Table of density of states near the Fermi level and Fermi velocity for crystals with the fcc structure

The density of states near the Fermi level and Fermi velocity given here for 9 crystals with the fcc structure come from LDA (VWN) calculations in FLEUR. Geometries come from a prior relaxation with PBEsol.

| crystal | DOS within 0.2 eV of the Fermi level (states/eV per atom) | mean Fermi velocity (×10⁵ m/s) |
|---|---|---|
| Sn | 0.5 | 14.920 |
| Re | 0.9 | 7.390 |
| Tc | 1.1 | 6.949 |
| Co | 1.2 | 3.703 |
| W | 1.2 | 5.044 |
| Hf | 1.4 | 4.851 |
| Y | 1.5 | 3.760 |
| Sc | 1.8 | 2.779 |
| Er | 15.3 | 0.347 |

The highest Fermi velocity belongs to Sn (14.920 ×10⁵ m/s), the lowest Fermi velocity to Er (0.347 ×10⁵ m/s). As a rule, the Fermi velocity is lower where the density of states near the Fermi level is higher. Hf is an exception: its density of states near the Fermi level is higher than that of Co (1.4 states/eV per atom against 1.2 states/eV per atom), yet its Fermi velocity is higher (4.851 ×10⁵ m/s against 3.703 ×10⁵ m/s).